Outward shift of the neighbours, defect formation energy and maximum shift of a host atom across rubidium vacancies

This memo reports outward shift of the neighbours, defect formation energy and maximum shift of a host atom for 10 rubidium vacancies. All values come from r2SCAN calculations in VASP.

| crystal | crystal structure | defect | mean outward shift of neighbours (Å) | defect formation energy (eV) | max. shift of a host atom (Å) |
|---|---|---|---|---|---|
| Rb | hcp | Rb vacancy, cell of 35 atoms | -0.052 | 0.3 | 0.05 |
| RbZn4As3 | P4/mmm | Rb vacancy, cell of 31 atoms | -0.008 | 2.3 | 0.08 |
| CsRbH2 | P4/mmm | Rb vacancy, cell of 31 atoms | 0.154 | 2.5 | 0.40 |
| Rb2Sn2O3 | R-3m | Rb vacancy (site 2 of 2), cell of 27 atoms | 0.152 | 2.9 | 0.16 |
| Rb2WCl6 | Fm-3m | Rb vacancy, cell of 35 atoms | 0.011 | 3.1 | 0.04 |
| RbMgBO3 | P6_3/mmc | Rb vacancy, cell of 35 atoms | -0.064 | 3.5 | 0.14 |
| Rb3TaO8 | I-42m | Rb vacancy (8-fold site), cell of 23 atoms | 0.048 | 4.4 | 0.18 |
| RbNbO3 | Amm2 | Rb vacancy, cell of 29 atoms | 0.007 | 4.9 | 0.09 |
| RbNiCl3 | P6_3/mmc | Rb vacancy, cell of 29 atoms | 0.041 | 5.1 | 0.07 |
| CsRbPdCl6 | F-43m | Rb vacancy, cell of 35 atoms | 0.069 | 6.1 | 0.08 |

In this set the defect formation energy does not follow the outward shift of the neighbours in any clear way. The Rb vacancy in CsRbPdCl6 tops the table in defect formation energy with 6.1 eV. The Rb vacancy in Rb sits at the bottom with 0.3 eV. The energies listed are for neutral defects, with the pure elements as the source and sink of atoms.